Crystals of space group P4/mmm: elastic constant C13, density and transverse speed of sound

For 13 crystals of space group P4/mmm, the elastic constant C13, density and transverse speed of sound are given in the following table. The values were obtained from calculations with PET-OMat-S in UPET 0.3.1.

| crystal | C13 (GPa) | density (g/cm³) | transverse speed of sound (km/s) |
|---|---|---|---|
| In2Rh | 67 | 8.5 | 2.028 |
| Li5MoP2N | 19 | 3.0 | 4.363 |
| Fe3Co2Pd | 152 | 8.8 | 2.788 |
| TiMo3 | 151 | 8.9 | 2.362 |
| AlCu2Mo | 144 | 7.8 | 3.063 |
| Pb4Te3Se | 8 | 7.8 | 1.525 |
| NaLaSn2S6 | 32 | 3.9 | 2.067 |
| Fe4Ni3Pt | 139 | 10.4 | 2.903 |
| Ti3Ru2Mo | 126 | 8.1 | 2.995 |
| FeRu6Sb | 159 | 11.4 | 2.944 |
| PrVSO2 | 36 | 5.6 | 3.142 |
| FeCoPd2 | 117 | 10.0 | 2.779 |
| CoNi2Pt3 | 150 | 15.8 | 2.372 |

The lowest density in this set, 3.0 g/cm³, belongs to Li5MoP2N, and the highest density, 15.8 g/cm³, belongs to CoNi2Pt3. In general, the density tends to be higher where the elastic constant C13 is higher. This is a tendency, not a strict rule. An exception to this tendency is formed by Fe3Co2Pd and Fe4Ni3Pt. The elastic constant C13 of Fe3Co2Pd is higher (152 GPa against 139 GPa), yet its density (8.8 g/cm³) is lower than that of Fe4Ni3Pt (10.4 g/cm³). A second case of this kind is given by AlCu2Mo and FeCoPd2. The elastic constant C13 is 144 GPa for AlCu2Mo and 117 GPa for FeCoPd2, so it is higher for AlCu2Mo. The density, however, is 7.8 g/cm³ for AlCu2Mo and 10.0 g/cm³ for FeCoPd2, which means that it is lower for AlCu2Mo. When the mean density is taken separately, 11.5 g/cm³ is obtained for the 3 crystals that contain cobalt and 7.5 g/cm³ for the others. The elastic constant C13 of TiMo3 (151 GPa) is close to that of CoNi2Pt3 (150 GPa). Their density, however, differs clearly, with 8.9 g/cm³ for TiMo3 against 15.8 g/cm³ for CoNi2Pt3.